Calculated effective electron mass, effective hole mass and minimum direct gap are tabulated for 17 crystals of four elements. Calculations were done with PBEsol in VASP 6.6.1.

```json
[
  {"crystal": "Al2GaIn2As5 (Cm)", "electron mass (mₑ)": 0.04, "hole mass (mₑ)": 0.10, "minimum direct gap (eV)": 0.55},
  {"crystal": "AlGa2As2P (C2)", "electron mass (mₑ)": 0.09, "hole mass (mₑ)": 0.17, "minimum direct gap (eV)": 1.22},
  {"crystal": "Zn2Cd3Se2S3 (R3m)", "electron mass (mₑ)": 0.10, "hole mass (mₑ)": 0.25, "minimum direct gap (eV)": 1.04},
  {"crystal": "Zn4Te2SeS (Pm)", "electron mass (mₑ)": 0.10, "hole mass (mₑ)": 0.21, "minimum direct gap (eV)": 0.34},
  {"crystal": "Mg3Zn2CdSe6 (P3m1)", "electron mass (mₑ)": 0.12, "hole mass (mₑ)": 0.43, "minimum direct gap (eV)": 1.22},
  {"crystal": "BaPb3Se2S2 (R-3m)", "electron mass (mₑ)": 0.19, "hole mass (mₑ)": 0.32, "minimum direct gap (eV)": 0.77},
  {"crystal": "Cs2BaSnI6 (P4/m)", "electron mass (mₑ)": 0.26, "hole mass (mₑ)": 0.39, "minimum direct gap (eV)": 1.56},
  {"crystal": "RbYSn2O6 (I-42m)", "electron mass (mₑ)": 0.31, "hole mass (mₑ)": 1.20, "minimum direct gap (eV)": 1.47},
  {"crystal": "YMgGaO4 (I4mm)", "electron mass (mₑ)": 0.35, "hole mass (mₑ)": 1.49, "minimum direct gap (eV)": 3.43},
  {"crystal": "TiSnPb2O6 (Amm2)", "electron mass (mₑ)": 0.36, "hole mass (mₑ)": 0.56, "minimum direct gap (eV)": 2.20},
  {"crystal": "Al3GaB2P6 (P31m)", "electron mass (mₑ)": 0.36, "hole mass (mₑ)": 0.40, "minimum direct gap (eV)": 1.31},
  {"crystal": "ZnBe3SeS3 (R3m)", "electron mass (mₑ)": 0.38, "hole mass (mₑ)": 0.43, "minimum direct gap (eV)": 2.61},
  {"crystal": "Cs2InBiF6 (Fm-3m)", "electron mass (mₑ)": 0.41, "hole mass (mₑ)": 0.31, "minimum direct gap (eV)": 1.85},
  {"crystal": "CaGeH2O4 (I-42d)", "electron mass (mₑ)": 0.43, "hole mass (mₑ)": 2.57, "minimum direct gap (eV)": 4.30},
  {"crystal": "La3YSc4O12 (Im-3m)", "electron mass (mₑ)": 0.61, "hole mass (mₑ)": 0.70, "minimum direct gap (eV)": 2.60},
  {"crystal": "Sr3Zr2TiO9 (Cmmm)", "electron mass (mₑ)": 0.64, "hole mass (mₑ)": 1.38, "minimum direct gap (eV)": 2.84},
  {"crystal": "LiLa4AuO8 (Cmmm)", "electron mass (mₑ)": 1.26, "hole mass (mₑ)": 3.96, "minimum direct gap (eV)": 1.73}
]
```

A larger effective electron mass mostly goes with a larger minimum direct gap here. Compare LiLa4AuO8 (effective electron mass 1.26 mₑ, minimum direct gap 1.73 eV) with YMgGaO4 (effective electron mass 0.35 mₑ, minimum direct gap 3.43 eV). LiLa4AuO8 has the larger effective electron mass, yet the smaller minimum direct gap. Of all entries, LiLa4AuO8 has the largest effective electron mass (1.26 mₑ) and Al2GaIn2As5 the smallest (0.04 mₑ).